Results for point defects in crystals that contain sodium: maximum gap near the Fermi level and outward shift of the neighbours

The table lists the maximum gap near the Fermi level and outward shift of the neighbours of 7 point defects in crystals that contain sodium, calculated with r2SCAN in the unnamed code.

| crystal | crystal structure | defect | max. gap near the Fermi level (eV) | mean outward shift of neighbours (Å) |
|---|---|---|---|---|
| Na3Bi | Fm-3m | Na vacancy (next to 4 Bi and 4 Na), cell of 31 atoms | 0.344 | -0.5 |
| NaSrIn3P4 | P-43m | In-on-Na antisite, cell of 36 atoms | 0.453 | -0.1 |
| Na2SrCdSb2 | Pmc2_1 | Cd-on-Sr antisite, cell of 24 atoms | 0.590 | 0.0 |
| Na2LiRh3O6 | C2/m | Rh-on-Na antisite, cell of 36 atoms | 1.016 | 0.0 |
| NaMgAs | P4/nmm | Mg vacancy, cell of 47 atoms | 1.684 | 0.1 |
| NaSb | P2_1/c | Na-on-Sb antisite (site 2 of 2), cell of 32 atoms | 0.470 | 0.2 |
| NaCNO | R3m | Na vacancy, cell of 51 atoms | 5.050 | 0.3 |

Crystals with a larger outward shift of the neighbours tend to have a larger maximum gap near the Fermi level as well. The Na-on-Sb antisite in NaSb departs from this trend: its outward shift of the neighbours of 0.2 Å exceeds the 0.0 Å of the Rh-on-Na antisite in Na2LiRh3O6, yet its maximum gap near the Fermi level of 0.470 eV is smaller than the 1.016 eV of the Rh-on-Na antisite in Na2LiRh3O6. Among these crystals, the outward shift of the neighbours of the Na vacancy in NaCNO is largest, at 0.3 Å. That of the Na vacancy in Na3Bi is smallest, at -0.5 Å.